This table contains 9 crystals that contain indium. Their mean nearest-neighbour distance, Fermi velocity and density of states near the Fermi level were not taken from experiment but calculated with rev-vdW-DF2 in CP2K.

```json
[
  {"crystal": "NaInO", "structure": "P4/mmm", "mean nearest-neighbour distance (Å)": 2.307, "mean Fermi velocity (×10⁵ m/s)": 5.57, "DOS within 0.2 eV of the Fermi level (states/eV per atom)": 0.229},
  {"crystal": "InN", "structure": "WC type", "mean nearest-neighbour distance (Å)": 2.396, "mean Fermi velocity (×10⁵ m/s)": 4.02, "DOS within 0.2 eV of the Fermi level (states/eV per atom)": 0.213},
  {"crystal": "Li2InIr", "structure": "F-43m", "mean nearest-neighbour distance (Å)": 2.730, "mean Fermi velocity (×10⁵ m/s)": 7.72, "DOS within 0.2 eV of the Fermi level (states/eV per atom)": 0.322},
  {"crystal": "InCu2Ag", "structure": "F-43m", "mean nearest-neighbour distance (Å)": 2.753, "mean Fermi velocity (×10⁵ m/s)": 12.78, "DOS within 0.2 eV of the Fermi level (states/eV per atom)": 0.273},
  {"crystal": "InCuAg2", "structure": "P3m1", "mean nearest-neighbour distance (Å)": 2.768, "mean Fermi velocity (×10⁵ m/s)": 10.46, "DOS within 0.2 eV of the Fermi level (states/eV per atom)": 0.298},
  {"crystal": "LiIn2Ir", "structure": "Heusler", "mean nearest-neighbour distance (Å)": 2.829, "mean Fermi velocity (×10⁵ m/s)": 8.72, "DOS within 0.2 eV of the Fermi level (states/eV per atom)": 0.382},
  {"crystal": "In2Ag", "structure": "I4/mmm", "mean nearest-neighbour distance (Å)": 3.057, "mean Fermi velocity (×10⁵ m/s)": 11.51, "DOS within 0.2 eV of the Fermi level (states/eV per atom)": 0.431},
  {"crystal": "Ca2GaIn", "structure": "Amm2", "mean nearest-neighbour distance (Å)": 3.071, "mean Fermi velocity (×10⁵ m/s)": 5.64, "DOS within 0.2 eV of the Fermi level (states/eV per atom)": 0.474},
  {"crystal": "InSn", "structure": "Cmme", "mean nearest-neighbour distance (Å)": 3.280, "mean Fermi velocity (×10⁵ m/s)": 10.16, "DOS within 0.2 eV of the Fermi level (states/eV per atom)": 0.485}
]
```

At the upper end of the range of mean nearest-neighbour distance lies InSn with 3.280 Å. At the lower end lies NaInO with 2.307 Å. In general, a higher density of states near the Fermi level goes with a larger mean nearest-neighbour distance in this table, although the relation does not hold for every pair. One deviation is found for NaInO and InN. The density of states near the Fermi level is 0.229 states/eV per atom for NaInO and 0.213 states/eV per atom for InN, while the mean nearest-neighbour distance is 2.307 Å and 2.396 Å, so the mean nearest-neighbour distance of NaInO is smaller despite its higher density of states near the Fermi level.